Using PBEsol as implemented in VASP 6.6.1, we obtain the distance to the site's neighbours and maximum gap near the Fermi level of 14 point defects in crystals that contain indium, shown in the table.

```
crystal    crystal structure                      defect  mean distance to neighbours (Å)  max. gap near the Fermi level (eV)
AlIn4P5                  I-4  As-doped, cell of 30 atoms                            2.603                                0.98
InPS4                    I-4  Cd-doped, cell of 30 atoms                            2.533                                2.23
GaIn2P3                 P3m1  Mg-doped, cell of 24 atoms                            2.490                                0.62
Y2ScInN4                 R3m                     6.25% O                            2.387                                0.76
ScInN2                  R-3m   O-doped, cell of 28 atoms                            2.338                                1.96
ScIn3O6                   R3  Hg-doped, cell of 40 atoms                            2.302                                1.45
AlInCu2O4               R-3m  Cd-doped, cell of 32 atoms                            2.212                                1.04
YSc2In2N5               I4mm                      10% Ti                            2.203                                0.56
ScAl2InN4                R3m  Ge-doped, cell of 32 atoms                            2.187                                0.76
Ga3InN4               Pmn2_1                    16.7% Sn                            2.115                                0.38
AlGaIn2O6              P-6m2                     5.56% F                            2.077                                1.59
NbInO4                  P2/c   W-doped, cell of 24 atoms                            1.961                                3.02
MgAlInO4                 R3m  Ti-doped, cell of 28 atoms                            1.942                                2.58
AlInCdO4                 R3m  Ge-doped, cell of 28 atoms                            1.882                                0.85
```

The distance to the site's neighbours ranges from 1.882 Å for Ge-doped AlInCdO4 to 2.603 Å for As-doped AlIn4P5. We find no clear connection between the maximum gap near the Fermi level and the distance to the site's neighbours of these crystals. Averaged over the 3 crystals that contain phosphorus, the distance to the site's neighbours is 2.542 Å, compared with 2.146 Å for the rest.